Below are volume per atom and density for 8 elemental crystals. All numbers come from PBE+D4 calculations run in the unnamed plane-wave code.

| crystal | volume per atom (Å³) | density (g/cm³) |
|---|---|---|
| Ru (hcp) | 13.5 | 12.4 |
| Mg (I4/mmm) | 22.3 | 1.8 |
| Hf (hcp) | 22.3 | 13.3 |
| Nb (bcc) | 17.9 | 8.6 |
| Ir (hcp) | 14.2 | 22.5 |
| C (diamond) | 5.6 | 3.5 |
| C (P6_3/mmc) | 5.6 | 3.5 |
| Ag (fcc) | 17.0 | 10.6 |

For these entries, volume per atom and density appear unrelated. For reference, density = mean atomic mass / volume per atom. In u and Å³, the factor 1.6605 converts the result to g/cm³.